## Degree of spin polarisation near the Fermi level and mean nearest-neighbour distance for a set of crystals that contain iron

For 13 crystals that contain iron, the table gives degree of spin polarisation near the Fermi level and mean nearest-neighbour distance as calculated with PBE in VASP 6.6.1.

```
crystal     structure  degree of spin polarisation (%)  mean nearest-neighbour distance (Å)
FePt2           P-3m1                               36                               2.6505
Mn2FeCo        P4/mmm                               80                               2.4479
YHfFe2Co2        Imm2                               39                               2.6017
AlFeNi6        P4/mmm                               46                               2.4959
Fe3GeS4O        P-6m2                               47                               2.2225
Fe3OsB4            Pm                               58                               1.9757
FeCoB2         Pmc2_1                               61                               1.9595
MnFePt2        P4/mmm                               36                               2.6945
Y2MnFeO6        Fm-3m                               84                               2.0459
FeAg3      Cu3Au type                               77                               2.8741
GaFe3      Cu3Au type                               40                               2.5852
Fe3Co2Pd5        C2/m                               68                               2.6608
TiFeNiPt         Pmmm                               81                               2.6321
```

In this table, mean nearest-neighbour distance and degree of spin polarisation near the Fermi level show no clear relation. The mean nearest-neighbour distance hardly differs between MnFePt2 (2.6945 Å) and Fe3Co2Pd5 (2.6608 Å), while the degree of spin polarisation near the Fermi level does (36 % against 68 %).